For 9 crystals with the Heusler structure, the mean nearest-neighbour distance and maximum atomic spin moment were calculated with WC using GPAW, and the results are gathered in the following table.

| crystal | mean nearest-neighbour distance (Å) | max. spin moment of an atom (μB) |
|---|---|---|
| MnGaPd2 | 2.6479 | 3.646 |
| MnGaPt2 | 2.6652 | 3.584 |
| MnNi2Sb | 2.5879 | 3.377 |
| MnInNi2 | 2.5834 | 3.368 |
| MnGaNi2 | 2.4826 | 3.190 |
| MnCo2Ge | 2.4584 | 2.913 |
| MnAlCo2 | 2.4449 | 2.524 |
| VFe2Si | 2.4188 | 0.454 |
| AlFe2Mo | 2.5130 | 0.427 |

Within this set, MnGaPt2 has the largest mean nearest-neighbour distance, at 2.6652 Å, whereas VFe2Si has the smallest mean nearest-neighbour distance, at 2.4188 Å. In most cases, a crystal whose maximum atomic spin moment is larger than that of another also has the larger mean nearest-neighbour distance of the two, though some pairs depart from this pattern. The comparison between MnCo2Ge and AlFe2Mo does not fit this picture. The maximum atomic spin moment of MnCo2Ge is 2.913 μB, larger than the 0.427 μB of AlFe2Mo, but the mean nearest-neighbour distance of MnCo2Ge is smaller, at 2.4584 Å compared with 2.5130 Å. Each step down the group in the series MnGaNi2 2.4826 Å, MnGaPd2 2.6479 Å, MnGaPt2 2.6652 Å brings an increase in the mean nearest-neighbour distance.